I ran optB88-vdW calculations in VASP for 9 crystals that contain copper, and the table collects the resulting maximum atomic spin moments. Before these calculations, the structures had been relaxed with a different method, PBEsol. The mean atomic mass column comes from the chemical formula alone, not from the calculations.

\begin{tabular}{lrrr}
\hline
crystal & structure & max. spin moment of an atom (μB) & mean atomic mass (u) \\
\hline
MgCoCu2O4 & Cm & 2.35 & 34.29 \\
Nb2Co2CuAg & Pmma & 0.33 & 79.18 \\
Ce2CuO4 & I4/mmm & 0.66 & 58.25 \\
Cu2PtRh & P3m1 & 0.32 & 106.27 \\
CoCu & P4/mmm & 1.59 & 61.24 \\
CoNi6Cu & P4/mmm & 1.67 & 59.33 \\
ZnCoCu4Pb2Se8 & Amm2 & 1.16 & 89.04 \\
CoCu & WC type & 1.51 & 61.24 \\
NbCoCu & Imma & 0.00 & 71.80 \\
\hline
\end{tabular}

Of all the entries, MgCoCu2O4 comes out with the largest maximum atomic spin moment (2.35 μB) and NbCoCu with the smallest (0.00 μB). In most cases, a crystal whose mean atomic mass is higher has a maximum atomic spin moment that is smaller. The trend does not hold everywhere. CoCu (P4/mmm) has a higher mean atomic mass than Ce2CuO4 (61.24 u vs. 58.25 u), and still its maximum atomic spin moment (1.59 μB) is larger than that of Ce2CuO4 (0.66 μB). NbCoCu and ZnCoCu4Pb2Se8 break the pattern as well. Although ZnCoCu4Pb2Se8 has the higher mean atomic mass (89.04 u, compared with 71.80 u for NbCoCu), its maximum atomic spin moment of 1.16 μB is larger than the 0.00 μB of NbCoCu.

Calculations of this kind do not tell us whether all of these crystals can actually be made, and some of them exist only on paper.